Exercise: elastic constant C11, elastic constant C44 and Young's modulus across elemental crystals

Consider 13 elemental crystals. For each of them, elastic constant C11, elastic constant C44 and Young's modulus were calculated with optB88-vdW, using SIESTA 5.4.2, and the results are collected in the table.

```
crystal,C11 (GPa),C44 (GPa),Young's modulus (GPa)
Na (bcc),12.4,7.07,11.22
Li (bcc),14.9,13.08,12.57
Li (fcc),15.3,13.42,14.59
La (fcc),40.6,22.36,38.99
Cd (R-3m),50.1,17.28,25.09
Pm (fcc),59.4,30.58,54.72
Te (P3_121),66.3,54.67,63.35
Al (fcc),91.9,20.47,55.47
Te (Pm-3m),109.0,5.11,37.85
Pt (fcc),276.4,67.09,130.27
Ru (fcc),462.4,241.46,454.14
Ir (fcc),525.5,238.74,491.04
C (diamond),1017.9,545.81,1068.97
```

If the rows are compared pairwise, the one with the higher elastic constant C11 usually also has the higher Young's modulus. Compare Te (Pm-3m) with Pm. With 109.0 GPa against 59.4 GPa, Te (Pm-3m) has the higher elastic constant C11, and still its Young's modulus is lower: 37.85 GPa against 54.72 GPa.